Using CP2K at the PBE level, we obtain the minimum direct gap and effective hole mass of 6 crystals of space group P2, listed in the table. The structures come from a prior relaxation with PBEsol. Unlike the other columns, the mean atomic mass results from the formula alone.

```
crystal    mean atomic mass (u)  minimum direct gap (eV)  hole mass (mₑ)
Zn2TeSe                   84.33                    0.491             0.1
LuScTa2O8                 59.15                    4.120             2.2
MgHgW2O8                  60.05                    2.620             2.1
MgCdW2O8                  52.70                    3.236             2.2
MgZnW2O8                  48.78                    3.177             2.3
YScTa2O8                  51.98                    4.252             2.6
```

The effective hole mass is largest for YScTa2O8, at 2.6 mₑ, and smallest for Zn2TeSe, at 0.1 mₑ. The mean atomic mass and the effective hole mass tend to run in opposite directions: where the mean atomic mass is higher, the effective hole mass is usually smaller. A comparison of YScTa2O8 and MgZnW2O8 runs against this tendency. YScTa2O8 has the higher mean atomic mass of the two (51.98 u against 48.78 u), while its effective hole mass (2.6 mₑ) is larger than that of MgZnW2O8 (2.3 mₑ). Along the series MgZnW2O8 2.3 mₑ, MgCdW2O8 2.2 mₑ, MgHgW2O8 2.1 mₑ, where only one element moves down its group, the effective hole mass falls at each step.